This table covers elastic constant C12, lattice parameter c, electron–phonon coupling constant and basal-plane product of resistivity and mean free path for 11 crystals with the hcp structure. The numbers come from calculations. They were run in the unnamed plane-wave code with PBEsol.

| crystal | C12 (GPa) | c (Å) | electron–phonon coupling λ | basal-plane product of resistivity and mean free path (×10⁻¹⁶ Ω m²) |
|---|---|---|---|---|
| Tc | 244 | 4.36 | 0.9 | 5.513 |
| Zr | 70 | 5.12 | 0.7 | 14.915 |
| Re | 286 | 4.45 | 0.7 | 6.840 |
| Y | 24 | 5.59 | 0.7 | 14.000 |
| Lu | 29 | 5.35 | 0.6 | 13.465 |
| Sc | 39 | 5.08 | 0.5 | 13.580 |
| Al | 61 | 4.67 | 0.5 | 4.961 |
| Os | 244 | 4.31 | 0.4 | 6.388 |
| Na | 8 | 6.09 | 0.2 | 13.930 |
| Cu | 145 | 4.12 | 0.2 | 6.505 |
| Ag | 103 | 4.74 | 0.1 | 8.017 |

Among these crystals, Re has the highest elastic constant C12. Na has the lowest one. A larger lattice parameter c mostly goes with a lower elastic constant C12. The link is not strict. An exception is Re compared with Cu. Its lattice parameter c is larger: 4.45 Å versus 4.12 Å. Its elastic constant C12 is higher: 286 GPa versus 145 GPa.